Calculated values (PET-OMAD-S, UPET 0.3.1) of the elastic constant C33 and linear thermal expansion coefficient at 300 K are listed for 12 crystals of space group P4/nmm.

\begin{tabular}{lrr}
\hline
crystal & C33 (GPa) & linear thermal expansion at 300 K (×10⁻⁶/K) \\
\hline
HfSiO & 438.87 & 11.9 \\
HfSnSe & 209.28 & 11.1 \\
Cu2As & 204.26 & 18.2 \\
HfGeSe & 193.10 & 10.1 \\
HfAg & 164.41 & 10.3 \\
ZrAg & 155.26 & 10.6 \\
ScCuAs2 & 134.93 & 11.1 \\
HfCd & 129.86 & 16.6 \\
LiBeSb & 61.87 & 26.8 \\
SrHCl & 56.10 & 21.6 \\
RbLiSe & 33.88 & 28.9 \\
KZnSb & 33.60 & 30.6 \\
\hline
\end{tabular}

Linear thermal expansion coefficient at 300 K: maximum 30.6 ×10⁻⁶/K (KZnSb), minimum 10.1 ×10⁻⁶/K (HfGeSe). The elastic constant C33 tends to be lower where the linear thermal expansion coefficient at 300 K is larger. This does not hold for HfSiO and HfAg. The linear thermal expansion coefficient at 300 K of HfSiO, 11.9 ×10⁻⁶/K, exceeds the 10.3 ×10⁻⁶/K of HfAg, but the elastic constant C33 of HfSiO is higher: 438.87 GPa against 164.41 GPa. Of the crystals, 5 contain hafnium. Their mean linear thermal expansion coefficient at 300 K is 12.0 ×10⁻⁶/K, against 21.1 ×10⁻⁶/K for the others.